### Computed shear modulus and transverse speed of sound of crystals of two elements

For 7 crystals of two elements, the shear modulus and transverse speed of sound given here were computed with MACE-MPA-0, using MACE 0.3.16.

| crystal | structure | shear modulus (GPa) | transverse speed of sound (km/s) |
|---|---|---|---|
| CuAu7 | Fm-3m | 22 | 1.1 |
| Hf3Pt | Pm-3n | 23 | 1.2 |
| MnSb4 | C2/m | 23 | 1.9 |
| Al3Co | Imm2 | 33 | 2.8 |
| Fe7Co | C2/m | 100 | 3.6 |
| Fe3C2 | Pnma | 105 | 3.6 |
| Si5Ge | C2/m | 47 | 4.1 |

On the whole, the transverse speed of sound follows the shear modulus. Where the shear modulus is higher, the transverse speed of sound is usually higher too. Compare Fe3C2 with Si5Ge. The former has the higher shear modulus, 105 GPa against 47 GPa, but its transverse speed of sound is lower, 3.6 km/s against 4.1 km/s.